Computed formation energy, mean nearest-neighbour distance and band gap of some crystals of space group P6_222

Using SIESTA, the formation energy, mean nearest-neighbour distance and band gap of 7 crystals of space group P6_222 were calculated with LDA. The results are set out in the table below.

| crystal | formation energy (eV/atom) | mean nearest-neighbour distance (Å) | band gap (eV) |
|---|---|---|---|
| MoSn2 | 0.1443 | 2.872 | 0.16 |
| MoPb2 | 0.6875 | 2.953 | 0.00 |
| MoC2 | 1.1132 | 2.117 | 0.00 |
| NbSi2 | -0.6546 | 2.561 | 0.00 |
| CaSeO4 | -1.7591 | 1.800 | 2.94 |
| ZnSe | -0.5018 | 2.449 | 0.91 |
| CaSO4 | -2.6450 | 1.627 | 6.09 |

The largest mean nearest-neighbour distance in the table belongs to MoPb2, at 2.953 Å, and the smallest to CaSO4, at 1.627 Å. By and large, the band gap falls as the mean nearest-neighbour distance rises in this table, so that a larger mean nearest-neighbour distance usually means a smaller band gap. Compare MoSn2 with MoC2. The mean nearest-neighbour distance of MoSn2 is 2.872 Å, that of MoC2 2.117 Å, and yet the band gap of MoSn2 (0.16 eV) is larger than that of MoC2 (0.00 eV).